I ran PBEsol calculations in GPAW 26.7.0 on 16 films with (001) faces, and the table below collects their ionisation energy and band gap. The geometries come from an earlier relaxation with r2SCAN.

| crystal | crystal structure | film | ionisation energy (eV) | band gap (eV) |
|---|---|---|---|---|
| NaReO4(001) | I4_1/a | 8.7 Å | 8.08 | 3.53 |
| GeO2(001) | P4_12_12 | 5.4 Å | 7.75 | 2.38 |
| ZnWO4(001) | P2/c | 12.3 Å | 7.72 | 2.56 |
| PbO2(001) | rutile | 3.4 Å | 7.58 | 1.26 |
| HfO2(001) | Pbca | 10.1 Å | 7.29 | 3.25 |
| SiGeO4(001) | P2/c | 9.3 Å | 7.18 | 3.31 |
| Ag2CO3(001) | P2_1/m | 14.8 Å | 6.24 | 0.75 |
| TaNO(001) | C2/m | 19.2 Å | 6.19 | 1.62 |
| AgCl(001) | rock salt | 5.5 Å | 5.82 | 1.27 |
| SnS2(001) | Fd-3m | 10.4 Å | 5.82 | 0.86 |
| MgO(001) | – | 8 Å, Mg at the surface | 5.38 | 3.80 |
| BaGeO3(001) | P2_12_12_1 | 19.3 Å | 5.15 | 3.34 |
| MgZnO2(001) | – | 8 Å, Zn at the surface | 5.02 | 1.36 |
| Pb4TeSe2S(001) | C2/m | 21.3 Å | 4.91 | 0.63 |
| InCl(001) | Cmcm | 20.3 Å | 4.90 | 1.47 |
| AlN(001) | rock salt | 18.2 Å | 4.85 | 3.71 |

MgO(001) has the largest band gap here (3.80 eV), while Pb4TeSe2S(001) has the smallest (0.63 eV). Across this table, knowing the ionisation energy says little about the band gap.